CP2K was used to calculate the band gap, formation energy, effective hole mass and volume per atom of 20 crystals of space group Imm2 with LDA, and the results were entered in the table.

| crystal | band gap (eV) | formation energy (eV/atom) | hole mass (mₑ) | volume per atom (Å³) |
|---|---|---|---|---|
| ScAlGaN3 | 1.6 | -1.40 | 0.5 | 9.49 |
| SiGeSn2O8 | 1.9 | -2.11 | 1.4 | 10.04 |
| As3N5 | 1.3 | 0.44 | 1.4 | 10.97 |
| Ga4InN5 | 1.1 | -0.66 | 0.3 | 11.95 |
| B5SbAs2P2 | 0.5 | -0.06 | 0.3 | 13.21 |
| Al2GaB2As5 | 0.3 | -0.11 | 0.2 | 18.37 |
| Ga5AsP4 | 1.3 | -0.40 | 0.2 | 20.18 |
| Ga3AsP2 | 1.3 | -0.39 | 0.2 | 20.50 |
| Zn3Se2S | 1.4 | -0.77 | 0.2 | 20.73 |
| Ga3As2P | 0.8 | -0.36 | 0.1 | 21.34 |
| SiGe5 | 0.5 | 0.01 | 0.1 | 21.41 |
| Si5Sn | 0.3 | 0.07 | 0.2 | 21.44 |
| Ga5SbAs2P2 | 0.4 | -0.30 | 0.1 | 22.20 |
| AlGa2SbP2 | 0.7 | -0.31 | 0.2 | 22.32 |
| Mg7SeS6 | 2.6 | -1.40 | 0.7 | 22.91 |
| GaIn2P3 | 0.7 | -0.28 | 0.1 | 23.06 |
| AlGaInAs3 | 0.5 | -0.33 | 0.1 | 23.95 |
| AlGa2SbAs2 | 0.5 | -0.27 | 0.1 | 24.12 |
| ZnCd4Se2S3 | 0.6 | -0.65 | 0.2 | 24.26 |
| Sc2Al2GaSb5 | 0.7 | -0.26 | 0.3 | 30.19 |

Crystals with a larger band gap tended to have a lower formation energy. Not every crystal followed this tendency. As3N5, with a band gap of 1.3 eV, had a larger band gap than AlGaInAs3 (0.5 eV), yet its formation energy of 0.44 eV/atom was higher than the -0.33 eV/atom of AlGaInAs3.

The highest formation energy was calculated for As3N5, at 0.44 eV/atom, and the lowest formation energy for SiGeSn2O8, at -2.11 eV/atom. A mean formation energy of -0.94 eV/atom was found for the 3 crystals that contain sulfur, compared with -0.40 eV/atom for the remainder. LDA usually gives volumes slightly smaller than measured ones, so the densities here were expected to be slightly too high.